Results for crystals of space group C2: formation energy, bulk modulus and shear modulus

Here you'll find 7 crystals of space group C2. For each, the formation energy, bulk modulus and shear modulus were calculated with PET-OMAD-S in UPET.

```
crystal         formation energy (eV/atom)  bulk modulus (GPa)  shear modulus (GPa)
AlGa2In3Sb6                         -0.087                43.5                23.01
Cu3Au2Sn                            -0.018               129.9                26.21
Ta2Nb2AsP3                          -0.959               183.2                95.88
Cd2As3P                             -0.048                42.8                20.88
CdHgSnSe2S2                         -0.362                26.1                13.33
Ti2TaNbMo2Si12                      -0.618               166.7               120.06
Ta2SiGe3                            -0.363               165.0               107.53
```

Ti2TaNbMo2Si12 comes out on top for shear modulus with 120.06 GPa, while CdHgSnSe2S2 sits at the bottom with 13.33 GPa. On the whole, a higher bulk modulus goes along with a higher shear modulus in this table. Compare Ta2Nb2AsP3 with Ti2TaNbMo2Si12. Although the bulk modulus of Ta2Nb2AsP3 is higher (183.2 GPa against 166.7 GPa), its shear modulus is lower, at 95.88 GPa against 120.06 GPa.